The distance to the site's neighbours and density of states near the Fermi level of 9 point defects in crystals that contain silver were computed at the PBEsol level with VASP. The table below collects the results.

| crystal | crystal structure | defect | mean distance to neighbours (Å) | DOS within 0.4 eV of the Fermi level (states/eV per atom) |
|---|---|---|---|---|
| Ag3As | P6_3cm | Ge-doped, cell of 24 atoms | 2.7983 | 0.23 |
| Ag | R-3m | 3.7% Au | 2.8673 | 0.26 |
| InAg5 | Pmm2 | Hg-doped, cell of 24 atoms | 2.9680 | 0.28 |
| InAg3 | Cu3Au type | Cd-doped, cell of 32 atoms | 2.9181 | 0.30 |
| Al6Ag | C2/m | 4.17% Pb | 3.0097 | 0.38 |
| ZnAgPt2 | P4/mmm | Cd-doped, cell of 32 atoms | 2.7879 | 0.42 |
| In3Ag | P6_3/mmc | Ni-doped, cell of 24 atoms | 2.7759 | 0.43 |
| Co2NiAg | P3m1 | 12.5% Cu | 2.5221 | 1.05 |
| Ni7Ag | Fm-3m | 3.57% Co | 2.5021 | 1.53 |

Crystals with a larger distance to the site's neighbours mostly had a lower density of states near the Fermi level. Al6Ag with 4.17% Pb and Ge-doped Ag3As did not follow this tendency. Al6Ag with 4.17% Pb had the larger distance to the site's neighbours of the two (3.0097 Å against 2.7983 Å), but its density of states near the Fermi level of 0.38 states/eV per atom was higher than the 0.23 states/eV per atom of Ge-doped Ag3As. At 1.53 states/eV per atom, Ni7Ag with 3.57% Co showed the highest density of states near the Fermi level of the table. Ge-doped Ag3As showed the lowest density of states near the Fermi level, at 0.23 states/eV per atom.